# Crystals that contain calcium: mean nearest-neighbour distance and formation energy

For 8 crystals that contain calcium we calculated the mean nearest-neighbour distance and formation energy with N12, using VASP 6.6.1, and the results are collected in the following table.

| crystal | mean nearest-neighbour distance (Å) | formation energy (eV/atom) |
|---|---|---|
| Ca3Nb2O8 (C2/m) | 1.93 | −2.851 |
| CaPdTe (I4_1md) | 2.79 | −0.913 |
| CaS2 (Immm) | 2.34 | −1.155 |
| Ca2LiRuO6 (I4/m) | 1.98 | −1.787 |
| Ca2InAgSe4 (I-42m) | 2.66 | −0.948 |
| Ca3V2O8 (C2/m) | 1.83 | −2.746 |
| CaMgInAgSe4 (I-4) | 2.60 | −0.819 |
| Ca3NbVO8 (Cm) | 1.88 | −2.789 |

Crystals with a higher formation energy mostly have a larger mean nearest-neighbour distance as well. The tendency does not hold everywhere. Compare Ca3V2O8 and Ca3Nb2O8: the formation energy is −2.746 eV/atom for Ca3V2O8 and −2.851 eV/atom for Ca3Nb2O8, while the mean nearest-neighbour distance is 1.83 Å for Ca3V2O8 and 1.93 Å for Ca3Nb2O8, so the mean nearest-neighbour distance of Ca3V2O8 is smaller.